For 11 crystals of space group P-62m, the volumes per atom were calculated with PBE+D3(BJ), using GPAW 26.7.0, and are collected in the table that follows. The column of mean atomic masses is derived from the formulas and not from the calculations.

```
crystal      volume per atom (Å³)  mean atomic mass (u)
BaCl2                      28.959                 69.41
Al3B3Sb2PN3                15.224                 35.82
Al3B3SbP2N3                14.527                 28.26
AlB5P6                     16.310                 22.24
AlB5As6                    18.500                 44.21
Ba2H3NO6                   13.419                 32.31
ScB5P6                     15.489                 23.74
AlB5Sb6                    22.731                 67.63
Zr2Br3Cl3                  28.515                 66.06
BaLiBi                     32.517                117.75
InB5P6                     16.901                 29.56
```

The largest volume per atom in the table belongs to BaLiBi (32.517 Å³), the smallest to Ba2H3NO6 (13.419 Å³). A higher mean atomic mass is generally accompanied by a larger volume per atom in this table.

Consider, as a counterexample, Ba2H3NO6 and AlB5P6. The mean atomic mass is 32.31 u for Ba2H3NO6 and 22.24 u for AlB5P6, whereas the volume per atom is 13.419 Å³ and 16.310 Å³, so the volume per atom of Ba2H3NO6 is smaller despite its higher mean atomic mass. Consider, too, Al3B3Sb2PN3 and InB5P6. Here Al3B3Sb2PN3 has the higher mean atomic mass, 35.82 u against 29.56 u, while its volume per atom of 15.224 Å³ is smaller than that of InB5P6 (16.901 Å³).